# Calculated change in volume per atom and distance to the site's neighbours for point defects in crystals that contain zirconium

For 13 point defects in crystals that contain zirconium, change in volume per atom and distance to the site's neighbours were calculated with PET-OMAD-S, using UPET 0.3.1. The table gives the results.

```
crystal     crystal structure                                                             defect  change in volume (%)  mean distance to neighbours (Å)
ZrAs2                    Pnma                                                           12.5% Ge                 -0.34                           2.8381
ZrTiSi4                  F222                                         Hf-doped, cell of 36 atoms                 -0.22                           2.7335
ZrHfCN                    R3m                                          O-doped, cell of 28 atoms                  0.08                           2.3537
Zr2HfN3                 P-3m1                                          O-doped, cell of 24 atoms                  0.09                           2.3285
ZrHfAl6                  I4mm                                                           11.1% Sc                  0.09                           2.8777
ZrHfTi2Si8               Amm2                                         As-doped, cell of 36 atoms                  0.58                           2.6619
ZrHfC2                   R-3m  Y-doped, +1% biaxial strain in the (0001) plane, cell of 32 atoms                  0.70                           2.4145
ZrTiSi2                P2_1/m                                                           6.25% Al                  0.78                           2.6777
ZrV2              cubic Laves                                                           6.25% Ta                  1.54                           2.6530
ZrPdAs                  P-62m                                         Bi-doped, cell of 27 atoms                  2.59                           2.8565
ZrO2                 P4_2/nmc                                         La-doped, cell of 24 atoms                  4.89                           2.3971
ZrN                 NiAs type                                                              25% P                 10.79                           2.5996
ZrTi3NbN5                I4mm                                                              20% S                 13.87                           2.5629
```

Here the change in volume per atom varies without a clear connection to the distance to the site's neighbours.